# Maximum atomic spin moment and maximum gap near the Fermi level in point defects in crystals that contain oxygen

What follows is a table of maximum atomic spin moment and maximum gap near the Fermi level for 8 point defects in crystals that contain oxygen, all of it calculated with PBEsol in VASP 6.6.1. The structures themselves come from an earlier relaxation with r2SCAN.

```
crystal,crystal structure,defect,max. spin moment of an atom (μB),max. gap near the Fermi level (eV)
LaScSi2O7,C2,"La interstitial, cell of 34 atoms",0.20,3.80
ZrHf3O8,Amm2,"Y-doped, cell of 24 atoms",0.34,3.69
KBe2BO3F2,R32,"Cl-doped, cell of 36 atoms",0.28,3.35
Mg2SiSnO6,R3,"B-doped, cell of 40 atoms",0.20,3.15
TaInO4,P2/c,"In vacancy, cell of 23 atoms",0.54,3.04
Li2ZrTeO6,R3,"Te vacancy, cell of 39 atoms",0.69,2.00
SrTiO3,cubic perovskite,"O interstitial, cell of 41 atoms",0.99,1.22
BaSrHf2O6,Cmmm,25% Fe,3.27,0.90
```

If I sort the table by maximum gap near the Fermi level, the La interstitial in LaScSi2O7 comes out on top at 3.80 eV and BaSrHf2O6 with 25% Fe at the bottom at 0.90 eV. As a rule of thumb, the maximum atomic spin moment and the maximum gap near the Fermi level pull in opposite directions here: where the maximum atomic spin moment is larger, the maximum gap near the Fermi level tends to be smaller. The tendency does not hold for Y-doped ZrHf3O8 compared with B-doped Mg2SiSnO6. Although the maximum atomic spin moment of Y-doped ZrHf3O8 is larger (0.34 μB against 0.20 μB), its maximum gap near the Fermi level, 3.69 eV, is larger than the 3.15 eV of B-doped Mg2SiSnO6.